Status of the band gaps calculations for crystals of three elements

In this round I calculated band gaps for 9 crystals of three elements using VASP with rSCAN, and I list the values here. All structures were relaxed beforehand with PBEsol, and I kept them fixed for the calculations reported here. The mean atomic mass column is taken from the formulas and not from any of the runs.

```
crystal,band gap (eV),mean atomic mass (u)
TaSnS2 (P6_3/mmc),0.0,90.94
CaCd3Ge (P4/nmm),0.0,89.99
MgZnTe2 (P3m1),1.8,86.22
InNi6As (P4/mmm),0.0,67.74
GaIn3N4 (P3m1),0.3,58.78
Sc3SnB (Pm-3m),0.0,52.88
Zr3HfO8 (R-3m),3.9,48.35
ZrMo2O8 (C2/m),3.1,37.37
GaB2N3 (Imm2),3.4,22.23
```

As far as I can see, the mean atomic mass tends to run against the band gap: where the band gap is larger, the mean atomic mass is usually lower. The trend does not hold for MgZnTe2 and Sc3SnB. Although the band gap of MgZnTe2 is larger (1.8 eV compared with 0.0 eV), its mean atomic mass of 86.22 u is higher than the 52.88 u of Sc3SnB.